The density and mean nearest-neighbour distance of 12 crystals with the cubic perovskite structure were calculated with UPET at the PET-OMAD-S level and are collected in the table. Note on the columns: the mean atomic mass is taken from the formula, not calculated.

| crystal | mean atomic mass (u) | density (g/cm³) | mean nearest-neighbour distance (Å) |
|---|---|---|---|
| CsSnI3 | 126.5 | 4.6 | 3.313 |
| KCdI3 | 106.4 | 4.4 | 3.173 |
| KGeI3 | 98.5 | 4.2 | 3.138 |
| CsCdBr3 | 97.0 | 4.9 | 2.969 |
| BaPbO3 | 78.5 | 8.2 | 2.326 |
| CsGeCl3 | 62.4 | 3.7 | 2.822 |
| KBiO3 | 59.2 | 6.6 | 2.280 |
| SiPbO3 | 56.7 | 9.2 | 2.007 |
| CaWO3 | 54.4 | 7.4 | 2.131 |
| ZrSnO3 | 51.6 | 6.1 | 2.234 |
| RbCaF3 | 36.5 | 3.5 | 2.402 |
| CaTiO3 | 27.2 | 4.0 | 2.079 |

At the top end, CsSnI3 reaches a mean nearest-neighbour distance of 3.313 Å, and at the bottom end SiPbO3 has 2.007 Å. The mean nearest-neighbour distance generally follows the mean atomic mass: where one is higher, the other is usually larger. The tendency does not hold for SiPbO3 against RbCaF3: the mean atomic mass is higher for SiPbO3 (56.7 u against 36.5 u), whereas its mean nearest-neighbour distance is smaller (2.007 Å against 2.402 Å).